**Debye temperature, estimated Vickers hardness and volume per atom of crystals that contain arsenic**

Below are 12 crystals that contain arsenic. The Debye temperature, estimated Vickers hardness and volume per atom in the table come from PET-OMAD-S calculations run in UPET.

```
crystal             elastic Debye temperature (K)  estimated Vickers hardness (GPa)  volume per atom (Å³)
B3Sb2As (P3m1)                              475.0                                12                  16.4
Al6SbAs2P3 (P3m1)                           379.4                                 5                  22.5
Al5SbAs2P2 (R3m)                            369.1                                 5                  23.0
AlGa4As3P2 (Cm)                             350.6                                 6                  21.7
AlGa2As2P (Imm2)                            350.1                                 6                  21.9
Al3Ga2As5 (R3m)                             339.8                                 6                  22.8
AlGaSbAs (Pmm2)                             292.5                                 5                  25.7
GaIn2AsP2 (Cc)                              289.4                                 5                  24.4
In3AsP2 (Imm2)                              269.1                                 4                  26.3
In7BAs8 (Pmm2)                              237.2                                 4                  26.1
Al2In2Sb3As (Pmm2)                          232.8                                 4                  30.0
Ga2In3Sb4As (R3m)                           210.6                                 3                  30.9
```

There is a tendency for the volume per atom to be smaller where the estimated Vickers hardness is higher. An exception to this is Al3Ga2As5 compared with Al6SbAs2P3. Its estimated Vickers hardness is higher (6 GPa against 5 GPa), and still its volume per atom (22.8 Å³) is larger than that of Al6SbAs2P3 (22.5 Å³). Of these crystals, 5 contain indium. Their mean volume per atom is 27.5 Å³, while the others have a mean of 22.0 Å³. Ga2In3Sb4As has the largest volume per atom in the table at 30.9 Å³, and B3Sb2As the smallest volume per atom at 16.4 Å³.